### Crystals of space group Pm-3m: calculated Young's modulus, heat capacity at 300 K and static permittivity

Here we present Young's modulus, heat capacity at 300 K and static permittivity for 10 crystals of space group Pm-3m, all calculated with PBEsol in VASP.

| crystal | Young's modulus (GPa) | isobaric heat capacity at 300 K (J/(K·mol of atoms)) | static relative permittivity |
|---|---|---|---|
| Mg3CdO4 | 226.2 | 20.88 | 18 |
| MgZn3O4 | 214.7 | 21.36 | 20 |
| SrCa3F8 | 101.6 | 22.80 | 8 |
| Cs4HF3 | 26.5 | 24.32 | 10 |
| CdPb3F8 | 68.5 | 24.62 | 19 |
| Ca4Te3Se | 66.8 | 24.64 | 15 |
| SrCa3Te4 | 60.0 | 24.74 | 13 |
| Sr4Te3Se | 57.6 | 24.99 | 13 |
| Na4IBr3 | 28.8 | 25.94 | 8 |
| Rb4BrCl3 | 20.5 | 25.98 | 6 |

The Young's modulus and the heat capacity at 300 K broadly move in opposite directions: where the Young's modulus is higher, the heat capacity at 300 K is mostly lower. Compare SrCa3Te4 and Cs4HF3: the Young's modulus is higher for SrCa3Te4 (60.0 GPa against 26.5 GPa), while the heat capacity at 300 K of SrCa3Te4 is higher (24.74 J/(K·mol of atoms) against 24.32 J/(K·mol of atoms)). Rb4BrCl3 shows the highest heat capacity at 300 K in the table, at 25.98 J/(K·mol of atoms), while Mg3CdO4 shows the lowest, at 20.88 J/(K·mol of atoms).